Calculated density of states near the Fermi level and maximum atomic spin moment of point defects in crystals that contain silicon

For 7 point defects in crystals that contain silicon, we calculated the density of states near the Fermi level and maximum atomic spin moment with PBE, using VASP. The results are collected in the table below.

```json
[
  {"crystal": "CoNi3Si8", "crystal structure": "Pmmm", "defect": "Co-on-Si antisite (next to 2 Co, 2 Ni and 6 Si), cell of 24 atoms", "DOS within 0.4 eV of the Fermi level (states/eV per atom)": 0.4, "max. spin moment of an atom (μB)": 1.161},
  {"crystal": "La2FeRuSi2", "crystal structure": "P-4m2", "defect": "Fe-on-La antisite, cell of 24 atoms", "DOS within 0.4 eV of the Fermi level (states/eV per atom)": 0.8, "max. spin moment of an atom (μB)": 2.939},
  {"crystal": "YTiSi", "crystal structure": "P4/nmm", "defect": "H interstitial, cell of 25 atoms", "DOS within 0.4 eV of the Fermi level (states/eV per atom)": 1.0, "max. spin moment of an atom (μB)": 0.340},
  {"crystal": "VSi3C4", "crystal structure": "P3m1", "defect": "B-doped, cell of 32 atoms", "DOS within 0.4 eV of the Fermi level (states/eV per atom)": 0.3, "max. spin moment of an atom (μB)": 0.599},
  {"crystal": "Fe2SiO4", "crystal structure": "spinel", "defect": "Al-doped, cell of 28 atoms", "DOS within 0.4 eV of the Fermi level (states/eV per atom)": 0.4, "max. spin moment of an atom (μB)": 3.674},
  {"crystal": "CaMnSi", "crystal structure": "P4/nmm", "defect": "12.5% Fe", "DOS within 0.4 eV of the Fermi level (states/eV per atom)": 0.7, "max. spin moment of an atom (μB)": 2.160},
  {"crystal": "Co2NiSi6", "crystal structure": "P-3m1", "defect": "Co-on-Si antisite (next to 4 Co), cell of 36 atoms", "DOS within 0.4 eV of the Fermi level (states/eV per atom)": 0.3, "max. spin moment of an atom (μB)": 1.046}
]
```

The density of states near the Fermi level and the maximum atomic spin moment vary largely independently of each other across the table.